Crystals that contain lead and their calculated band gaps

For 12 crystals that contain lead we calculated the band gaps with PBE+D3(BJ), using Quantum ESPRESSO, and the results are collected in the table below. Unlike the other columns, the mean atomic mass comes straight from the chemical formula and was not calculated.

| crystal | structure | band gap (eV) | mean atomic mass (u) |
|---|---|---|---|
| K2Pb3C3O9F2 | P6_3/mmc | 3.4 | 48 |
| Ba2SnPbCl8 | P4mm | 3.1 | 74 |
| SiPbC2 | I-42d | 1.5 | 65 |
| CdPb3O4 | P4mm | 1.4 | 100 |
| GePbBr6 | P312 | 0.9 | 95 |
| CdPbTe2 | R3m | 0.7 | 144 |
| SnPbO2 | P4/nmm | 0.5 | 89 |
| PbBi6Se10 | R-3m | 0.2 | 132 |
| PbO | NiAs type | 0.0 | 112 |
| Al2GePbO6 | P-3m1 | 0.0 | 43 |
| ZnAg2PbS4 | I-42m | 0.0 | 77 |
| ZnSnPbS4 | R3m | 0.0 | 74 |

Within this table, the mean atomic mass and the band gap show no clear relation to each other.